We calculate the lattice parameter a and formation energy of 9 crystals of the Cu3Au type with WC, using GPAW 26.7.0, and collect the results in the table below.

| crystal | a (Å) | formation energy (eV/atom) |
|---|---|---|
| Au3Sn | 4.22 | −0.047 |
| MgAu3 | 4.10 | −0.418 |
| AgAu3 | 4.10 | −0.052 |
| GaAu3 | 4.09 | −0.074 |
| Ag3Pt | 4.02 | 0.008 |
| MnPt3 | 3.89 | −0.295 |
| Cu3Pt | 3.68 | −0.126 |
| Ni3Au | 3.66 | 0.103 |
| Ni3Pt | 3.61 | −0.057 |

We find no clear link between formation energy and lattice parameter a in these data.